The table collects the calculated Debye temperature and minimum optical phonon frequency of 10 crystals of space group C2/m, obtained with PET-OMat-S as implemented in UPET.

```json
[
  {"crystal": "Cd4Te2SeS", "elastic Debye temperature (K)": 207, "min. optical phonon at Γ (cm⁻¹)": -38.83},
  {"crystal": "MnSb4", "elastic Debye temperature (K)": 233, "min. optical phonon at Γ (cm⁻¹)": 59.36},
  {"crystal": "KScGa8", "elastic Debye temperature (K)": 235, "min. optical phonon at Γ (cm⁻¹)": 35.97},
  {"crystal": "CoCu2", "elastic Debye temperature (K)": 389, "min. optical phonon at Γ (cm⁻¹)": 120.64},
  {"crystal": "Mn3Ga2Fe3", "elastic Debye temperature (K)": 400, "min. optical phonon at Γ (cm⁻¹)": 113.46},
  {"crystal": "Mn2CoIr", "elastic Debye temperature (K)": 448, "min. optical phonon at Γ (cm⁻¹)": 125.07},
  {"crystal": "HfTa3C4", "elastic Debye temperature (K)": 536, "min. optical phonon at Γ (cm⁻¹)": 97.18},
  {"crystal": "Zr2Hf3C5", "elastic Debye temperature (K)": 564, "min. optical phonon at Γ (cm⁻¹)": 125.49},
  {"crystal": "Zr5C2N3", "elastic Debye temperature (K)": 666, "min. optical phonon at Γ (cm⁻¹)": 173.64},
  {"crystal": "Ti5VC6", "elastic Debye temperature (K)": 905, "min. optical phonon at Γ (cm⁻¹)": 223.10}
]
```

The highest minimum optical phonon frequency in the table is found for Ti5VC6 (223.10 cm⁻¹), and the lowest minimum optical phonon frequency for Cd4Te2SeS (−38.83 cm⁻¹). In most cases, the Debye temperature is higher where the minimum optical phonon frequency is higher.

One deviation is seen for CoCu2 compared with HfTa3C4: the minimum optical phonon frequency is higher for CoCu2 (120.64 cm⁻¹) than for HfTa3C4 (97.18 cm⁻¹), whereas the Debye temperature of CoCu2 (389 K) is lower than that of HfTa3C4 (536 K). Averaged over the 4 crystals that contain carbon, the minimum optical phonon frequency is 154.85 cm⁻¹. For the other crystals, the average is 69.28 cm⁻¹.

Where a negative frequency appears in the table, an imaginary mode is indicated, and the structure cannot be regarded as stable in this form.